Results for point defects in crystals that contain carbon: substitution energy and change in volume per atom

Calculations with PBE in Quantum ESPRESSO yield the substitution energy and change in volume per atom for 10 point defects in crystals that contain carbon. These values make up the table.

| crystal | crystal structure | defect | substitution energy (eV) | change in volume (%) |
|---|---|---|---|---|
| Ti4C3 | R-3m | P-doped, cell of 28 atoms | −1.36 | 3.069 |
| GePb2C | R3m | B-doped, cell of 28 atoms | −1.33 | −0.288 |
| In2TeC | R3m | N-doped, cell of 28 atoms | −0.94 | 0.397 |
| MoSi2C3 | P3m1 | P-doped, cell of 48 atoms | −0.69 | 1.762 |
| ZrTi2VC4 | Pmmm | Nb-doped, cell of 32 atoms | −0.52 | 1.522 |
| TiC | rock salt | Hf-doped, cell of 32 atoms | 0.24 | 1.647 |
| Ti2GeC | P6_3/mmc | Zr-doped, cell of 32 atoms | 0.26 | 1.583 |
| Zr3CN2 | C2/m | P-doped, cell of 24 atoms | 1.20 | 3.489 |
| SiC | R3m | P-doped, cell of 40 atoms | 1.80 | −0.532 |
| WC | WC type | Se-doped, −3% biaxial strain in the (0001) plane, cell of 36 atoms | 4.83 | 1.729 |

The change in volume per atom does not follow the substitution energy in any evident way. The substitution energy ranges from −1.36 eV for P-doped Ti4C3 to 4.83 eV for Se-doped WC.

The defects are taken as neutral. Any atom added or removed is exchanged with its pure element.